## Crystals of three elements: Poisson's ratio and maximum zone-centre phonon frequency without LO shift

Using vdW-DF-C09 as implemented in SIESTA, the Poisson's ratio and maximum zone-centre phonon frequency without LO shift were computed for 17 crystals of three elements. The table summarizes these values.

| crystal | Poisson's ratio | max. phonon at Γ, no LO shift (cm⁻¹) |
|---|---|---|
| MgScAg2 (Heusler) | 0.3218 | 255.8 |
| WMo3S8 (Pmm2) | 0.1994 | 465.9 |
| CdAg2S2 (P-3m1) | 0.4403 | 263.5 |
| Zn2TeSe (P3m1) | 0.3413 | 234.8 |
| In4CuAg (I422) | 0.3379 | 205.8 |
| GePb3C2 (Imm2) | 0.3076 | 466.6 |
| MgCdAg2 (Heusler) | 0.3473 | 232.5 |
| AlGaSe5 (I-4) | 0.1883 | 368.4 |
| B2PN (P-6m2) | 0.2809 | 1355.8 |
| NbSn3S8 (P-3m1) | 0.2679 | 335.0 |
| CaSiF6 (Fm-3m) | 0.3244 | 736.6 |
| SrInSn (P6_3/mmc) | 0.2561 | 163.8 |
| Sc2Zn2S5 (P-3m1) | 0.2563 | 381.7 |
| RbTlH2 (P4/mmm) | 0.2675 | 730.2 |
| ZnNiBi2 (P-3m1) | 0.3142 | 221.3 |
| Ge3Te2Se (P3m1) | 0.2321 | 198.3 |
| In2SeS (P-6m2) | 0.2919 | 280.7 |

The highest Poisson's ratio in the table belongs to CdAg2S2 (0.4403), while AlGaSe5 has the lowest (0.1883). Sorting the crystals by Poisson's ratio reveals no consistent pattern in their maximum zone-centre phonon frequency without LO shift. The crystals MgScAg2 and CaSiF6 have nearly the same Poisson's ratio (0.3218 and 0.3244), but clearly different values of maximum zone-centre phonon frequency without LO shift (255.8 cm⁻¹ and 736.6 cm⁻¹). The 4 crystals that contain silver have a mean Poisson's ratio of 0.3618, compared with 0.2714 for the others.